For 6 point defects in crystals that contain tin, the gap between filled and empty levels, change in volume per atom and distance to the site's neighbours were calculated in the unnamed code at the r2SCAN level and are listed below.

```
crystal       crystal structure                      defect  gap between filled and empty levels (eV)  change in volume (%)  mean distance to neighbours (Å)
SnS2                      Fd-3m                    12.5% Au                                      0.00                -0.951                           2.5129
Si3Ge5Sn2                    C2  Al-doped, cell of 30 atoms                                      0.00                 0.801                           2.4715
CuAgHgSnTe4                 I-4  Mg-doped, cell of 40 atoms                                      0.00                 1.889                           2.7934
SnTe                  rock salt  Pb-doped, cell of 32 atoms                                      0.14                 0.513                           3.2278
BaSnP2O8                   C2/m                      25% Si                                      0.27                 1.490                           1.6176
Ag2HgSnSe2S2                 C2                    12.5% Au                                      0.44                -0.406                           2.7430
```

Gap between filled and empty levels and change in volume per atom do not appear to be related in any clear way here.